### Overview of crystals with the spinel structure with calculated density and lattice parameter a

This table gives calculated values, not measured ones: the density and lattice parameter a of 13 crystals with the spinel structure, obtained with LDA in SIESTA. We take the mean atomic mass from the formula, not from the calculations.

| crystal | density (g/cm³) | mean atomic mass (u) | a (Å) |
|---|---|---|---|
| Ga2CdSe4 | 5.8 | 81.1 | 10.886 |
| Al2CdSe4 | 5.1 | 68.9 | 10.771 |
| CuRh2Se4 | 7.2 | 83.6 | 10.252 |
| Co2CuS4 | 5.1 | 44.2 | 9.289 |
| Co2NiS4 | 5.3 | 43.5 | 9.154 |
| LiAu2F4 | 8.4 | 68.1 | 9.101 |
| LiAg2F4 | 5.4 | 42.7 | 9.005 |
| Na2LiF4 | 2.5 | 18.4 | 8.769 |
| Ga2CdO4 | 6.7 | 45.1 | 8.569 |
| MgTi2O4 | 4.2 | 26.3 | 8.375 |
| TiFe2O4 | 5.2 | 31.9 | 8.318 |
| TiCo2O4 | 5.5 | 32.8 | 8.230 |
| ZnNi2O4 | 6.2 | 35.3 | 8.076 |

The largest lattice parameter a belongs to Ga2CdSe4 (10.886 Å), the smallest to ZnNi2O4 (8.076 Å). The table shows a tendency for the mean atomic mass to increase along with the lattice parameter a. Counter to this tendency, the mean atomic mass of Na2LiF4 (18.4 u) is lower than that of ZnNi2O4 (35.3 u), even though the lattice parameter a of Na2LiF4 is larger (8.769 Å vs 8.076 Å). Among the 3 crystals that contain selenium, the mean lattice parameter a is 10.636 Å, against 8.689 Å for all other entries.